We calculated the lattice parameter b and shear modulus of 13 crystals of space group P2/m that contain oxygen with SevenNet-0 in SevenNet and give the results in the table.

| crystal | b (Å) | shear modulus (GPa) |
|---|---|---|
| ZrGe2SnO8 | 3.08 | 97 |
| Hf2TiVO8 | 3.13 | 86 |
| BaSrHfSnO6 | 4.18 | 85 |
| TiIr3O8 | 3.13 | 68 |
| TaNb3O8 | 2.93 | 67 |
| TiIrRu2O8 | 3.10 | 66 |
| Mg3ZnCdO5 | 3.10 | 61 |
| NbV3O8 | 3.06 | 58 |
| ZrNb3O8 | 3.08 | 57 |
| La4SeSO4 | 4.09 | 42 |
| LaScO3 | 3.76 | 37 |
| Li2VInO4 | 3.10 | 36 |
| ScInCu2O4 | 3.30 | 32 |

The shear modulus ranges from 32 GPa for ScInCu2O4 up to 97 GPa for ZrGe2SnO8. In this table the shear modulus and the lattice parameter b show no clear relation. The shear modulus is almost equal for Hf2TiVO8 (86 GPa) and BaSrHfSnO6 (85 GPa), but the lattice parameter b is 3.13 Å for the first and 4.18 Å for the second.